### Crystals of space group C222: longitudinal speed of sound, transverse speed of sound and formation energy

Calculations with MACE-MPA-0 in MACE gave the longitudinal speed of sound, transverse speed of sound and formation energy of 11 crystals of space group C222, which are listed in the table.

| crystal | longitudinal speed of sound (km/s) | transverse speed of sound (km/s) | formation energy (eV/atom) |
|---|---|---|---|
| Nb2CrSi6 | 8.6 | 5.15 | -0.45 |
| Nb2MoSi6 | 8.6 | 5.04 | -0.54 |
| Nb2Al5Ga | 7.7 | 4.62 | -0.42 |
| Ta2WMoSi8 | 7.3 | 4.27 | -0.40 |
| Zr2WMoSi8 | 7.1 | 4.07 | -0.38 |
| Sc2TaNbO8 | 6.7 | 3.12 | -3.26 |
| TiSn3O8 | 6.2 | 3.02 | -2.10 |
| Al4Ga2SbAs4P | 5.4 | 2.93 | -0.40 |
| ZrHf2NbO8 | 5.6 | 2.57 | -3.37 |
| Al8CuAg3 | 4.8 | 2.04 | 0.01 |
| CoAuSn8 | 3.1 | 1.46 | -0.07 |

The mean longitudinal speed of sound was 7.9 km/s for the 4 crystals that contain silicon and 5.6 km/s for the rest. In most pairs of crystals, the one with the higher longitudinal speed of sound also had the higher transverse speed of sound. An example that did not follow was ZrHf2NbO8 against Al4Ga2SbAs4P. The longitudinal speed of sound was 5.6 km/s for ZrHf2NbO8 and 5.4 km/s for Al4Ga2SbAs4P, yet the transverse speed of sound of ZrHf2NbO8 (2.57 km/s) was lower than that of Al4Ga2SbAs4P (2.93 km/s).